The density of states near the Fermi level, maximum atomic spin moment and degree of spin polarisation near the Fermi level shown here were calculated for 13 crystals of three elements with Quantum ESPRESSO at the r2SCAN level. The calculations start from structures that had already been relaxed with PBE. Mean atomic masses are taken from the formulas, not from the calculations.

| crystal | structure | DOS within 0.2 eV of the Fermi level (states/eV per atom) | mean atomic mass (u) | max. spin moment of an atom (μB) | degree of spin polarisation (%) |
|---|---|---|---|---|---|
| MnCoPd | P3m1 | 0.747 | 73 | 3.9 | 66.43 |
| MnCoPt | P3m1 | 0.722 | 103 | 3.8 | 62.78 |
| MnZnNi2 | Pmmm | 0.345 | 59 | 3.8 | 0.93 |
| Fe2Ni3Pt3 | Cmmm | 0.525 | 109 | 3.5 | 53.68 |
| MnCoNi | P3m1 | 0.902 | 58 | 3.5 | 70.55 |
| FeNi6Pt | P4/mmm | 1.105 | 75 | 3.3 | 70.53 |
| FeCo2Pd | P4mm | 0.755 | 70 | 3.3 | 67.35 |
| CoCuPt | P3m1 | 0.799 | 106 | 2.2 | 58.71 |
| VWO4 | Cmmm | 0.312 | 50 | 1.5 | 74.94 |
| TiVO4 | Cmmm | 0.445 | 27 | 0.9 | 100.00 |
| Co3RuSi4 | R3 | 0.457 | 49 | 0.6 | 46.11 |
| TiNbN2 | P-6m2 | 0.161 | 42 | 0.5 | 51.96 |
| Zr3VN4 | Cmmm | 0.474 | 48 | 0.1 | 16.85 |

In general, the mean atomic mass increases with the maximum atomic spin moment, though not in every case. The trend does not always hold. MnZnNi2 has a larger maximum atomic spin moment than CoCuPt (3.8 μB against 2.2 μB), yet its mean atomic mass is lower: 59 u compared with 106 u. The values MnCoNi 3.5 μB, MnCoPd 3.9 μB, MnCoPt 3.8 μB show that the maximum atomic spin moment is not monotonic down the group. MnCoPd and Zr3VN4 mark the two ends of the range in maximum atomic spin moment, with 3.9 μB and 0.1 μB.